## Calculated minimum direct gaps for crystals that contain titanium

Below, the minimum direct gaps of 15 crystals that contain titanium are shown. These values were obtained from G0W0@LDA calculations in ABINIT 10.8.3. A separate method, PBEsol, was used earlier to relax the structures. The mean atomic mass is fixed by the formula. It is not obtained from the calculations.

```
crystal          structure  mean atomic mass (u)  minimum direct gap (eV)
TiPbTeO2              P4mm                    83                     1.43
TiSiO4                 I-4                    23                     7.51
TiO2              P4_2/mnm                    27                     3.27
SrTiO3    cubic perovskite                    37                     3.76
SrTiO3                 R3m                    37                     3.95
SrTiO3                P4mm                    37                     3.88
BaTiSO2               Pmm2                    50                     3.04
TiPbSO2               P4mm                    64                     2.57
TiGeO3                P4mm                    34                     4.37
MgTiO3                 R3m                    24                     4.68
TiPbSeO2              P4mm                    73                     2.08
BaTiO3                P4mm                    47                     3.81
TiGeO4                Cmmm                    31                     2.92
TiO2              P4_2/nmc                    27                     3.92
TiO2              fluorite                    27                     2.95
```

The minimum direct gap ranges from 1.43 eV for TiPbTeO2 to 7.51 eV for TiSiO4. When the crystals are compared, a larger minimum direct gap is usually matched by a lower mean atomic mass.

One exception is SrTiO3 (R3m) compared with TiO2 (P4_2/mnm): SrTiO3 (R3m) has the larger minimum direct gap of the two (3.95 eV against 3.27 eV), yet its mean atomic mass is higher (37 u against 27 u). Down one group, with all else kept, the minimum direct gap falls step by step: TiPbSO2 2.57 eV, TiPbSeO2 2.08 eV, TiPbTeO2 1.43 eV. Of these crystals, 3 contain lead. Their mean minimum direct gap is 2.03 eV. For the others, it is 4.00 eV.

Whether each of these crystals can actually be made is not shown by such calculations. Some are known only on paper.